**Computed effective hole mass, minimum direct gap and density of crystals that contain silver**

For 7 crystals that contain silver, the effective hole mass, minimum direct gap and density given here were computed with PBE+D3(BJ), using VASP 6.6.1. The calculations leave open whether all of these crystals can be prepared, and some of them exist only as computed structures.

```
crystal          hole mass (mₑ)  minimum direct gap (eV)  density (g/cm³)
LuAgTeSe (R3m)              0.2                    1.759            8.200
LuAgH2F2 (R3m)              0.6                    2.726            6.358
Ag3AuI4 (P3m1)              0.7                    0.995            6.954
AgAsNF (R3m)                0.9                    1.428            6.640
GaAgBr4 (C2/m)              1.1                    1.228            5.133
AgAsH4O4 (P2/m)             1.4                    1.371            4.180
AgSO3 (P2_1/m)              2.3                    1.478            4.898
```

The highest density in the set belongs to LuAgTeSe (8.200 g/cm³), and the lowest belongs to AgAsH4O4 (4.180 g/cm³). Crystals with a higher density tend to have a smaller effective hole mass, though the trend is not strict. Among the crystals that break the pattern are Ag3AuI4 and LuAgH2F2, where a higher density for Ag3AuI4 (6.954 g/cm³ against 6.358 g/cm³) goes with a larger effective hole mass (0.7 mₑ against 0.6 mₑ).